# Crystals that contain oxygen: effective electron mass and band gap

Listed here are 10 crystals that contain oxygen together with their effective electron mass and band gap. The values were computed with rSCAN in VASP 6.6.1. Structural relaxation had been carried out earlier with PBEsol, not with the method of these calculations. Unlike the other columns, the mean atomic mass was not calculated but derived from the formula.

```
crystal,electron mass (mₑ),band gap (eV),mean atomic mass (u)
YAlO3 (R32),0.532,4.921,32.8
CaZnC2O6 (R-3),1.046,4.713,22.5
ScGa3O6 (Cm),0.324,3.396,35.0
ZrW2O8 (C2/m),0.831,3.315,53.4
Si2GeSnO8 (Imm2),0.322,3.310,31.3
ZrWMoO8 (Cm),0.888,3.156,45.4
CsZr2BiO6 (P4/mmm),0.395,2.514,62.0
TaSbO4 (Pmn2_1),1.977,2.319,61.1
HfZn2PbO6 (R3),0.322,1.972,61.2
CsAuO (Cmcm),0.927,1.733,115.3
```

A larger band gap mostly goes together with a lower mean atomic mass in this table. Against the tendency, ScGa3O6 shows a larger band gap than Si2GeSnO8 (3.396 eV against 3.310 eV) together with a higher mean atomic mass (35.0 u against 31.3 u). Among these crystals the band gap is largest for YAlO3 (4.921 eV) and smallest for CsAuO (1.733 eV).